Crystals that contain nitrogen and their effective electron mass, effective hole mass, minimum optical phonon frequency and maximum zone-centre phonon frequency without LO shift

The table below lists effective electron mass, effective hole mass, minimum optical phonon frequency and maximum zone-centre phonon frequency without LO shift for 11 crystals that contain nitrogen. All values are calculated, using r2SCAN in VASP 6.6.1.

```
crystal   structure  electron mass (mₑ)  hole mass (mₑ)  min. optical phonon at Γ (cm⁻¹)  max. phonon at Γ, no LO shift (cm⁻¹)
HgN2           C2/m                0.19           0.463                              −52                               2478.85
SnCN2          R-3m                0.45           0.351                              −78                               1913.83
GaBN2           R3m                0.43           0.562                              271                               1071.85
Si3N4        P6_3/m                0.49           1.013                              185                               1068.89
InB3N4        P-43m                0.82           0.908                              278                               1015.94
B2PN           P3m1                0.41           0.313                              286                                970.01
GaAlN2          R3m                0.24           0.530                              187                                728.12
Zr3N4         I-43d                0.59           1.263                              127                                675.16
ScAlN2       P4/mmm                0.28           0.322                              146                                654.31
YSc2InN4       P4mm                0.31           0.415                              113                                622.06
Y2ScInN4       P4mm                0.29           0.402                               96                                619.77
```

There is no clear trend between effective hole mass and maximum zone-centre phonon frequency without LO shift in these crystals. The 3 crystals that contain scandium have a mean maximum zone-centre phonon frequency without LO shift of 632.05 cm⁻¹. The others average 1240.33 cm⁻¹.

About the phonon table: negative frequencies there are really imaginary frequencies. They show that this form of the structure is not stable.